The volume per atom and density were calculated for 19 crystals of three elements. The method is PET-OMAD-S+D3(BJ). The program is UPET. The mean atomic mass comes from the formula, not from the calculations.

| crystal | mean atomic mass (u) | volume per atom (Å³) | density (g/cm³) |
|---|---|---|---|
| Hg3Te2Se (I-4m2) | 156.0 | 31.47 | 8.23 |
| Mo5Te3Se7 (Cm) | 94.4 | 19.96 | 7.85 |
| W2SeS3 (Cm) | 90.5 | 17.06 | 8.81 |
| ZnCd3Se4 (Pm) | 89.8 | 25.76 | 5.79 |
| ZnCd3Se4 (Pmc2_1) | 89.8 | 25.71 | 5.80 |
| GaIn3As4 (P3m1) | 89.2 | 26.04 | 5.69 |
| ZnIn2Se4 (I-4) | 87.3 | 25.13 | 5.77 |
| In2AsP (Cm) | 83.9 | 25.98 | 5.36 |
| Al2InAs3 (I-4m2) | 65.6 | 23.82 | 4.57 |
| SrSnO3 (Imma) | 50.9 | 12.98 | 6.51 |
| Al5As2P3 (R3m) | 37.8 | 20.84 | 3.01 |
| SrTiO3 (R-3) | 36.7 | 12.64 | 4.82 |
| Al3AsP2 (P3m1) | 36.3 | 20.70 | 2.91 |
| Al3AsP2 (Imm2) | 36.3 | 20.67 | 2.92 |
| B4As3N (P-43m) | 35.3 | 11.23 | 5.21 |
| Al3GaP4 (P-43m) | 34.3 | 19.87 | 2.87 |
| Ti4AlN3 (P6_3/mmc) | 32.6 | 10.70 | 5.05 |
| YAl3N4 (R-3m) | 28.2 | 9.53 | 4.92 |
| Mg3ZnO4 (R-3m) | 25.3 | 9.24 | 4.55 |

The volume per atom ranges from 9.24 Å³ for Mg3ZnO4 to 31.47 Å³ for Hg3Te2Se. The volume per atom and the mean atomic mass tend to rise together. A larger volume per atom mostly goes with a higher mean atomic mass. Compare In2AsP and Mo5Te3Se7. In2AsP has a larger volume per atom, 25.98 Å³ against 19.96 Å³. Yet its mean atomic mass is lower, 83.9 u against 94.4 u. For Mo5Te3Se7, the volume per atom is 19.96 Å³ and the mean atomic mass is 94.4 u. For Al3GaP4, they are 19.87 Å³ and 34.3 u. So the volume per atom matches closely, but the mean atomic mass clearly differs.